## A comparison of band gaps among crystals that contain oxygen

The entries of the following table give the band gaps of 8 crystals that contain oxygen, as computed with PBEsol in the unnamed code. The column for the mean atomic mass requires no calculation, as its values are determined by the chemical formula alone.

| crystal | structure | band gap (eV) | mean atomic mass (u) |
|---|---|---|---|
| TiO | Pm-3m | 0.00 | 31.9 |
| LaTiO2N | P2_1 | 1.25 | 46.6 |
| MgO | P4mm | 4.62 | 20.2 |
| Sn3O | P6_322 | 0.00 | 93.0 |
| CuO2 | fluorite | 0.00 | 31.8 |
| AlOOH | Pmn2_1 | 5.97 | 15.0 |
| SbO2 | C2/c | 2.27 | 51.3 |
| MgO | CsCl type | 2.47 | 20.2 |

The mean atomic mass and the band gap broadly move in opposite directions. Where the mean atomic mass is higher, the band gap is usually smaller. The trend does not hold for every pair. For SbO2 the mean atomic mass is 51.3 u, higher than the 31.8 u of CuO2, but the band gap of SbO2 is 2.27 eV, which is larger than the 0.00 eV found for CuO2.